We calculated the maximum atomic spin moments of 6 crystals of space group R-3m with rSCAN in VASP 6.6.1. The table collects the results. The mean atomic mass is not computed but derived from the chemical formula.

\begin{tabular}{lrr}
\hline
crystal & mean atomic mass (u) & max. spin moment of an atom (μB) \\
\hline
NbCrC2 & 42.2 & 2.403 \\
CrMoC2 & 43.0 & 2.362 \\
CrAgO2 & 48.0 & 2.882 \\
TaCrC2 & 64.2 & 2.474 \\
CrAuO2 & 70.2 & 2.895 \\
CoIr & 125.6 & 2.078 \\
\hline
\end{tabular}

The mean atomic mass and the maximum atomic spin moment show no clear relation in this table. CrAuO2 has the largest maximum atomic spin moment in the table (2.895 μB), and CoIr has the smallest maximum atomic spin moment (2.078 μB).